Crystals that contain nitrogen: calculated band gap and effective hole mass

For 16 crystals that contain nitrogen, the band gap and effective hole mass were calculated with TPSS using VASP 6.6.1, and the results are given below.

```
crystal     structure  band gap (eV)  hole mass (mₑ)
AlB5N6             R3            5.2           0.757
BN        zinc blende            4.4           0.519
Al5InN6          P3m1            1.3           0.763
YAlN2            R-3m            0.7           0.431
Mg4HfN4         P-43m            2.3           1.201
SrCN2            R-3m            3.6           0.911
Y5InN6           P2/m            0.7           0.415
Ca2ZnN2        I4/mmm            0.7           0.782
ScInN2         Pmc2_1            1.6           1.603
Si2GeN4           R3m            2.7           0.864
GaBPN            P3m1            0.5           0.391
Y2ScInN4         Pmmm            0.7           0.337
Hf2SeN2         P-3m1            0.7           0.385
GaInN2         Pmc2_1            0.3           0.129
InAlN2         Pmc2_1            1.2           0.463
InBN2            P3m1            0.6           0.296
```

- Crystals with a larger band gap mostly have a larger effective hole mass as well, though not without exception.
- Compare AlB5N6 and ScInN2: the band gap is 5.2 eV for AlB5N6 and 1.6 eV for ScInN2, yet the effective hole mass of AlB5N6, 0.757 mₑ, is smaller than that of ScInN2, 1.603 mₑ.
- The effective hole mass ranges from 0.129 mₑ for GaInN2 to 1.603 mₑ for ScInN2.